Listed here are 10 crystals that contain magnesium together with their volume per atom, Fermi velocity and band gap, which were computed with r2SCAN using VASP. The mean atomic mass is fixed by the formula of each crystal and is therefore not a calculated quantity.

\begin{tabular}{lrrrr}
\hline
crystal & volume per atom (Å³) & mean Fermi velocity (×10⁵ m/s) & mean atomic mass (u) & band gap (eV) \\
\hline
MgCuBi (half-Heusler) & 21.5 & 7.842 & 98.94 & 0.00 \\
MgInGe (half-Heusler) & 24.2 & 7.903 & 70.58 & 0.00 \\
MgGaCu2 (I-4m2) & 14.0 & 9.140 & 55.28 & 0.00 \\
MgPd (P4/mmm) & 15.6 & 8.439 & 65.36 & 0.00 \\
MgZr3 (Cu3Au type) & 22.5 & 2.299 & 74.49 & 0.00 \\
MgTaN2 (P4/mmm) & 10.2 & 9.725 & 58.32 & 0.00 \\
MgAu (NiAs type) & 20.6 & 10.387 & 110.64 & 0.00 \\
MgCuPCl (P4/mmm) & 17.3 & 3.900 & 38.57 & 0.00 \\
MgNi2Sn (Heusler) & 14.3 & 6.684 & 65.10 & 0.00 \\
Mg2InPd (F-43m) & 18.2 & 11.700 & 67.46 & 0.00 \\
\hline
\end{tabular}

The volume per atom ranges from 10.2 Å³ for MgTaN2 up to 24.2 Å³ for MgInGe. There is a general tendency for the volume per atom to be larger in crystals whose mean atomic mass is higher. The tendency does not hold for every pair. MgAu has the higher mean atomic mass (110.64 u against 70.58 u for MgInGe), yet its volume per atom of 20.6 Å³ is smaller than that of MgInGe, at 24.2 Å³.